## Results for crystals of space group P-3m1: shear modulus, longitudinal speed of sound, entropy at 298 K and linear thermal expansion coefficient at 300 K

We calculated the shear modulus, longitudinal speed of sound, entropy at 298 K and linear thermal expansion coefficient at 300 K of 11 crystals of space group P-3m1. The calculations used PBEsol and were run in VASP.

\begin{tabular}{lrrrr}
\hline
crystal & shear modulus (GPa) & longitudinal speed of sound (km/s) & entropy at 298 K (J/(K·mol of atoms)) & linear thermal expansion at 300 K (×10⁻⁶/K) \\
\hline
Ca3Sb2 & 16.59 & 3.926 & 39.9 & 19.2 \\
BaMg2Bi2 & 22.49 & 3.294 & 43.3 & 14.4 \\
LuMg3Sc2 & 27.31 & 4.659 & 35.0 & 14.1 \\
Y3AgIr2 & 45.10 & 4.168 & 42.5 & 10.1 \\
CaZn2P2 & 48.58 & 5.788 & 29.7 & 12.8 \\
La2SeO2 & 50.98 & 5.129 & 28.9 & 9.5 \\
ZnBe2Cu3 & 58.40 & 5.604 & 27.7 & 15.1 \\
GaIn2N3 & 94.74 & 6.223 & 23.7 & 14.2 \\
Al3RhRu2 & 122.12 & 6.851 & 24.9 & 7.8 \\
Ti3RuOs2 & 132.58 & 5.992 & 27.0 & 5.8 \\
Hf2TiC2N & 202.28 & 6.990 & 17.8 & 5.6 \\
\hline
\end{tabular}

Crystals with a higher longitudinal speed of sound mostly have a lower entropy at 298 K. Compare Y3AgIr2 with Ca3Sb2. The longitudinal speed of sound is 4.168 km/s for Y3AgIr2 and 3.926 km/s for Ca3Sb2. The entropy at 298 K is 42.5 J/(K·mol of atoms) for Y3AgIr2 and 39.9 J/(K·mol of atoms) for Ca3Sb2, so it is higher for the crystal with the higher longitudinal speed of sound. The longitudinal speed of sound ranges from 3.294 km/s for BaMg2Bi2 to 6.990 km/s for Hf2TiC2N.